Table of point defects in crystals that contain bismuth with outward shift of the neighbours and maximum gap near the Fermi level

The following table holds calculated outward shift of the neighbours and maximum gap near the Fermi level for 10 point defects in crystals that contain bismuth. VASP was used with PBEsol for all of them.

```
crystal      crystal structure                                                              defect  mean outward shift of neighbours (Å)  max. gap near the Fermi level (eV)
LaSc2BiO6                   R3                           O vacancy (3-fold site), cell of 29 atoms                                 0.139                               1.400
BiSbO4                    Cmmm                           O vacancy (3-fold site), cell of 23 atoms                                -0.167                               1.005
Na3BiSe4                 I-43m                                        Bi vacancy, cell of 31 atoms                                -0.825                               0.650
BiSbTe2S                     –  Sb-on-Te antisite (next to 2 Bi and 1 Sb), sheet, cell of 20 atoms                                -0.082                               0.628
BiSb3Te6                     –            Sb-on-Te antisite (site 4 of 6), sheet, cell of 20 atoms                                -0.060                               0.520
TlBiSe2                   R-3m                                        Se vacancy, cell of 27 atoms                                -0.083                               0.516
BiSb3Te3Se3                  –         Se vacancy (next to 2 Bi and 4 Sb), sheet, cell of 19 atoms                                -0.123                               0.297
Sr6BiSbN2                Fm-3m                                         N vacancy, cell of 29 atoms                                 0.112                               0.280
Ca2Mg4Bi3As               P3m1                          Mg vacancy (site 1 of 4), cell of 29 atoms                                -0.140                               0.280
Bi4P2Te5Se                P3m1                          Bi vacancy (site 2 of 4), cell of 35 atoms                                 0.029                               0.239
```

The maximum gap near the Fermi level ranges from 0.239 eV for the Bi vacancy in Bi4P2Te5Se to 1.400 eV for the O vacancy in LaSc2BiO6. Compare the outward shift of the neighbours with the maximum gap near the Fermi level. No clear pattern appears.